**Results for crystals of three elements: volume per atom and formation energy**

Below are calculated values for 14 crystals of three elements. The table gives the volume per atom and formation energy, computed with LDA in GPAW. The mean atomic mass comes from the formula, not from the calculations. With LDA, volumes tend to be slightly too small. This makes the densities slightly too high.

```
crystal,structure,volume per atom (Å³),formation energy (eV/atom),mean atomic mass (u)
ScAl4Ni3,Im-3m,13.1,-0.33,41.1
CuAsS,Pnma,18.4,-0.24,56.8
MgZnTe2,P3m1,29.4,-0.59,86.2
MgZnCu,Imma,14.1,-0.22,51.1
HfTiB2,P4/mmm,12.3,-0.32,62.0
CsICl2,R-3m,31.2,-1.45,82.7
GeSnC2,Cm,13.5,0.60,53.8
AlGaMo6,Pm-3,14.5,-0.24,84.1
BaCuAs,P-6m2,23.5,-0.77,91.9
NiPdGe2,Pmn2_1,14.2,-0.41,77.6
SiGe3C,Cm,17.0,0.32,51.6
LaYN2,P4/mmm,15.9,-1.71,64.0
Zn5HgSe6,P3m1,22.4,-0.58,83.4
ZrHfO4,I-4m2,13.6,-3.82,55.6
```

The largest volume per atom belongs to CsICl2, at 31.2 Å³. The smallest belongs to HfTiB2, at 12.3 Å³. As a tendency, the mean atomic mass is higher in crystals whose volume per atom is larger.

Compare MgZnCu with HfTiB2. The volume per atom is 14.1 Å³ for MgZnCu and 12.3 Å³ for HfTiB2. The mean atomic mass is 51.1 u for MgZnCu and 62.0 u for HfTiB2, so it is lower for the crystal with the larger volume per atom. A similar volume per atom does not mean a similar mean atomic mass. MgZnCu has 14.1 Å³ and NiPdGe2 has 14.2 Å³, but their mean atomic masses are 51.1 u and 77.6 u.